## Computed maximum atomic spin moment and maximum gap near the Fermi level for point defects in crystals that contain oxygen

Listed below are maximum atomic spin moment and maximum gap near the Fermi level of 12 point defects in crystals that contain oxygen. Every value was calculated with PBEsol using VASP.

| crystal | crystal structure | defect | max. spin moment of an atom (μB) | max. gap near the Fermi level (eV) |
|---|---|---|---|---|
| LaAlO3 | R-3c | Eu-doped, cell of 40 atoms | 6.1 | 3.7 |
| MgO | rock salt | 6.25% Au | 0.5 | 1.5 |
| NaNbO3 | R3c | 8.33% N | 0.5 | 1.3 |
| LuScTa2O8 | P2 | Ir-doped, cell of 24 atoms | 1.1 | 2.0 |
| HfTi2VO8 | P2 | Sb-doped, cell of 48 atoms | 1.1 | 1.8 |
| ZrHfGe2O8 | I-4 | Ge vacancy (site 2 of 2), cell of 23 atoms | 0.6 | 3.4 |
| BiFeO3 | R3c | Rh-doped, cell of 40 atoms | 3.6 | 0.7 |
| ScIn3O6 | R3 | Hg-doped, cell of 40 atoms | 0.2 | 1.4 |
| Lu2TaNbO8 | P2 | Lu vacancy (site 1 of 2), cell of 23 atoms | 0.5 | 3.1 |
| Mg2GeO4 | spinel | Mg vacancy, cell of 27 atoms | 0.3 | 2.9 |
| Li2MnO3 | C2/m | O vacancy (site 2 of 2), cell of 35 atoms | 3.1 | 1.2 |
| InAgSe2O8 | C2/m | F-doped, cell of 48 atoms | 0.3 | 0.8 |

Comparing the maximum atomic spin moment with the maximum gap near the Fermi level row by row gives no clear pattern. Looking at the maximum atomic spin moment alone, the range runs from 0.2 μB for Hg-doped ScIn3O6 to 6.1 μB for Eu-doped LaAlO3.